**Minimum direct gaps of crystals that contain phosphorus**

The minimum direct gaps given here for 10 crystals that contain phosphorus are results of HSE06+D3(BJ) calculations carried out with VASP 6.6.1. Structures relaxed beforehand with r2SCAN were used. The mean atomic mass column follows directly from the formula, not from the calculations.

| crystal | mean atomic mass (u) | minimum direct gap (eV) |
|---|---|---|
| AlBP2 (P-4m2) | 25 | 1.5 |
| CuP2 (P2_1/c) | 42 | 1.6 |
| Si3P4 (P-43m) | 30 | 1.1 |
| InBP2 (P-4m2) | 47 | 1.2 |
| Ag3PO4 (Pnma) | 52 | 1.8 |
| In3SbP2 (Imm2) | 88 | 0.6 |
| GaBP2 (P-4m2) | 36 | 1.5 |
| Na3PO4 (Pnma) | 20 | 5.7 |
| Li3PO4 (Pnma) | 14 | 7.9 |
| Ga2In4As3P3 (Cm) | 76 | 1.0 |

Where the minimum direct gap is larger, the mean atomic mass is usually lower. An exception is Ag3PO4: its minimum direct gap is larger than that of Si3P4 (1.8 eV against 1.1 eV), yet its mean atomic mass is higher (52 u against 30 u).